# Calculated band gap and mean nearest-neighbour distance of films with (100) faces that contain oxygen

This section reports calculated band gap and mean nearest-neighbour distance for 12 films with (100) faces that contain oxygen. All values were obtained with r2SCAN as implemented in VASP.

| crystal | crystal structure | film | band gap (eV) | mean nearest-neighbour distance (Å) |
|---|---|---|---|---|
| ZrHfO4(100) | Cmmm | 6.8 Å | 4.574 | 1.987 |
| HfO2(100) | I4_1/amd | 6.0 Å | 4.562 | 1.976 |
| SrCaTi2O6(100) | I-42m | 5.4 Å | 3.607 | 1.955 |
| ZrTiO4(100) | Pmma | 7.8 Å | 2.839 | 1.928 |
| HfTiO4(100) | Pmma | 5.8 Å | 2.715 | 1.908 |
| ThSeO(100) | P4/nmm | 8.0 Å | 2.164 | 2.532 |
| SnO2(100) | rutile | 12.1 Å | 2.079 | 2.039 |
| SbO2(100) | C2/c | 8.7 Å | 0.000 | 1.973 |
| RuO2(100) | rutile | 6.7 Å | 0.000 | 1.911 |
| KLaNb2O6(100) | I-42m | 11.3 Å | 0.000 | 2.091 |
| LaInO(100) | P4/nmm | 8.1 Å | 0.000 | 2.536 |
| TiNbO4(100) | I-4m2 | 3.9 Å | 0.000 | 1.876 |

The largest mean nearest-neighbour distance in the table belongs to LaInO(100) (2.536 Å), the smallest to TiNbO4(100) (1.876 Å). For the crystals listed, the mean nearest-neighbour distance gives no reliable indication of the band gap. For HfO2(100) and SbO2(100), the mean nearest-neighbour distance values of 1.976 Å and 1.973 Å are nearly equal, whereas the band gap values of 4.562 eV and 0.000 eV are not.